Results for films that contain tellurium: surface energy, electron affinity, band gap and mean nearest-neighbour distance

Listed below are the surface energy, electron affinity, band gap and mean nearest-neighbour distance of 9 films that contain tellurium, as calculated with LDA in CP2K 2026.2.

```
crystal           crystal structure   film  surface energy (J/m²)  electron affinity (eV)  band gap (eV)  mean nearest-neighbour distance (Å)
ZnCdTe2(11-20)                 P3m1  4.4 Å                  0.290                   3.080          2.642                                2.591
ZnTe(110)               zinc blende  4.3 Å                  0.358                   3.043          2.388                                2.539
Hg2TeS(11-20)                   R3m  4.4 Å                  0.204                   3.977          1.378                                2.530
Cd2TeSe(11-20)                  R3m  8.9 Å                  0.341                   4.231          1.329                                2.628
MgTe(10-10)               NiAs type  7.2 Å                  0.563                   4.751          1.309                                2.910
SnPbTeS(11-20)                  R3m  8.6 Å                  0.369                   4.004          0.757                                2.726
Ge3TeSeS(010)                    Cm  9.9 Å                  0.473                   4.228          0.680                                2.490
Sc2GeTe2Se2(100)               Imm2  8.3 Å                  0.387                   4.377          0.387                                2.632
Sc2GeTe3Se(010)                Imm2  8.7 Å                  0.464                   4.504          0.212                                2.668
```

The largest electron affinity in the table belongs to MgTe(10-10), with 4.751 eV, and the smallest to ZnTe(110), with 3.043 eV. On the whole, a larger electron affinity tends to come with a smaller band gap. This does not hold for Cd2TeSe(11-20) and SnPbTeS(11-20). The electron affinity of Cd2TeSe(11-20) is larger (4.231 eV against 4.004 eV), but its band gap of 1.329 eV is larger than the 0.757 eV of SnPbTeS(11-20). The 4 crystals that contain selenium have a mean electron affinity of 4.335 eV, while the others average 3.771 eV.